Calculated ionisation energy, electron affinity and minimum direct gap for films with (110) faces

Below are ionisation energy, electron affinity and minimum direct gap of 9 films with (110) faces. We calculated them with Quantum ESPRESSO at the PBE level.

| crystal | crystal structure | film | ionisation energy (eV) | electron affinity (eV) | minimum direct gap (eV) |
|---|---|---|---|---|---|
| Y2Si2SO6(110) | – | 11 Å, S at the surface | 6.625 | 2.409 | 4.4 |
| CsI(110) | rock salt | 11.1 Å | 5.157 | 1.690 | 3.5 |
| MgSiN2(110) | I-42d | 9.8 Å | 5.314 | 2.747 | 2.7 |
| Pb2ClOF(110) | Cmme | 8.0 Å | 5.506 | 2.982 | 2.5 |
| CsH(110) | CsCl type | 8.2 Å | 2.837 | 0.788 | 2.5 |
| ZnS(110) | zinc blende | 15.4 Å | 6.070 | 3.844 | 2.2 |
| MgSnP2(110) | I-42d | 4.2 Å | 5.675 | 4.130 | 1.6 |
| LiZnN(110) | – | 10 Å, Li at the surface | 3.743 | 3.200 | 0.5 |
| InAs(110) | zinc blende | 17.5 Å | 4.823 | 4.503 | 0.3 |

Where the electron affinity is larger, the minimum direct gap is usually smaller. Y2Si2SO6(110) and CsH(110) go against this tendency. Y2Si2SO6(110) has the larger electron affinity (2.409 eV against 0.788 eV), but its minimum direct gap is larger (4.4 eV against 2.5 eV).